This entry recorded the Debye temperature, mean nearest-neighbour distance and bulk modulus of 16 crystals of space group P-6. All values were calculated at the MACE-MPA-0 level with MACE.

| crystal | elastic Debye temperature (K) | mean nearest-neighbour distance (Å) | bulk modulus (GPa) |
|---|---|---|---|
| TaNbCN | 399.6 | 2.100 | 271.2 |
| Ta2MoN3 | 353.0 | 2.048 | 291.6 |
| Nb3Co3Si2Ge | 480.6 | 2.449 | 206.9 |
| Pd3Ru3Si2Ge | 347.5 | 2.475 | 185.8 |
| Hf3Co3Si2Ge | 401.7 | 2.518 | 187.7 |
| Ta2VN3 | 365.4 | 2.039 | 243.5 |
| Hf3Rh3SiGe2 | 341.5 | 2.585 | 181.0 |
| La2Br3Cl3 | 202.5 | 3.021 | 28.3 |
| Ge3Sn3N8 | 398.5 | 1.908 | 120.9 |
| Pd6Si2Ge | 309.1 | 2.502 | 160.9 |
| V3Al3N8 | 495.8 | 1.799 | 134.9 |
| ZrWN2 | 338.5 | 2.108 | 249.3 |
| Y6FeCu3 | 216.8 | 2.816 | 53.1 |
| Ti3CrW2N6 | 412.5 | 1.991 | 259.7 |
| La3YCl12 | 242.2 | 2.902 | 34.7 |
| TiTaWN3 | 359.2 | 2.057 | 291.1 |

The mean nearest-neighbour distance ranged from 1.799 Å for V3Al3N8 to 3.021 Å for La2Br3Cl3. The crystals with the larger mean nearest-neighbour distance generally had the lower Debye temperature. An exception was Nb3Co3Si2Ge: its mean nearest-neighbour distance of 2.449 Å was larger than the 2.039 Å of Ta2VN3, yet its Debye temperature, 480.6 K, was higher than that of Ta2VN3, 365.4 K.